Table of band gap and electron affinity for films that contain zinc

Each of the 7 films that contain zinc in the table has its band gap and electron affinity from a calculation with WC, run in GPAW 26.7.0. The structures used here come from an earlier relaxation with PBE.

```
crystal	crystal structure	film	band gap (eV)	electron affinity (eV)
MgZnO2(11-20)	R3m	4.9 Å	2.02	3.5
ZnBi2O6(001)	P4_2/mnm	5.0 Å	0.36	6.1
ZnSe2(110)	Pa-3	9.0 Å	0.81	4.4
ZnTe(10-10)	wurtzite	15.1 Å	1.43	3.8
Zn2SeS(11-20)	R3m	4.0 Å	2.83	3.2
ZnS(10-10)	wurtzite	6.7 Å	2.31	3.8
MgZn2CdTe4(010)	Cm	4.5 Å	2.48	3.1
```

Of all entries, Zn2SeS(11-20) shows the largest band gap and ZnBi2O6(001) the smallest band gap. There is a tendency for the electron affinity to be smaller in crystals whose band gap is larger. The tendency does not hold for Zn2SeS(11-20) and MgZn2CdTe4(010). The band gap of Zn2SeS(11-20) is larger (2.83 eV against 2.48 eV), but its electron affinity is larger (3.2 eV against 3.1 eV).